## Crystals of three elements: minimum optical phonon frequency, density and elastic constant C12

Calculated minimum optical phonon frequency, density and elastic constant C12 for 7 crystals of three elements follow. Method: SevenNet-l3i5, program: SevenNet 0.13.0.

```
crystal   structure  min. optical phonon at Γ (cm⁻¹)  density (g/cm³)  C12 (GPa)
Ba2CuSe3        P-6                               18             4.00      31.42
MgZn2Se3       P3m1                               25             4.38      40.64
Be4HgTe5      I-4m2                               27             5.75      18.26
RbAgCl2       P-3m1                               37             3.79      22.34
Zr3HfO8       P-43m                               41             6.99     494.84
CeAl2Ir2     I4/mmm                               63            10.43      89.97
CoWSi4       P4/mmm                              153             6.78     173.33
```

In most pairs of crystals, the one with the higher density also has the higher elastic constant C12. The tendency does not hold for Be4HgTe5 and Ba2CuSe3. Despite a higher density (5.75 g/cm³ against 4.00 g/cm³), Be4HgTe5 has a lower elastic constant C12, 18.26 GPa against 31.42 GPa. The highest elastic constant C12 in the table belongs to Zr3HfO8 (494.84 GPa), the lowest to Be4HgTe5 (18.26 GPa).